Table of elastic constant C33, bulk modulus, Debye temperature and elastic constant C44 for crystals that contain antimony

Calculations with PBEsol in Quantum ESPRESSO 7.5 supply the elastic constant C33, bulk modulus, Debye temperature and elastic constant C44 of the 11 crystals that contain antimony shown below.

```
crystal,structure,C33 (GPa),bulk modulus (GPa),elastic Debye temperature (K),C44 (GPa)
B3SbAs2,P3m1,305.31,125.1,585,99.0
AlGaSbP,P3m1,140.72,66.6,336,28.7
Al4SbAs2P,R3m,136.80,69.0,372,32.4
Al2BSb2As,I-4m2,122.78,71.8,346,50.2
Al2SbAs,R3m,120.58,60.9,322,29.4
BaTaSbO6,P312,94.68,92.0,329,32.9
Al3GaSb4,P-4m2,81.08,53.7,275,37.8
In3SbP2,I-4m2,79.39,57.3,246,33.7
CaCd2Sb2,P-3m1,71.22,45.7,202,14.7
SrAuSb,P6_3/mmc,60.11,55.1,213,23.9
NaSbSe2,R-3m,53.32,39.3,243,23.3
```

The values of elastic constant C44 lie between 14.7 GPa, found for CaCd2Sb2, and 99.0 GPa, found for B3SbAs2. A tendency is apparent: the Debye temperature is mostly higher in those crystals where the elastic constant C44 is higher. Compare In3SbP2 and AlGaSbP: the elastic constant C44 is higher for In3SbP2 (33.7 GPa against 28.7 GPa), whereas the Debye temperature of In3SbP2 is lower (246 K against 336 K). This does not follow the tendency. A further exception is found in Al3GaSb4 and Al4SbAs2P: Al3GaSb4 has the higher elastic constant C44 (37.8 GPa against 32.4 GPa), yet its Debye temperature (275 K) is lower than that of Al4SbAs2P (372 K). The 4 crystals that contain arsenic have a mean elastic constant C44 of 52.8 GPa, while the remaining crystals have a mean of 27.9 GPa.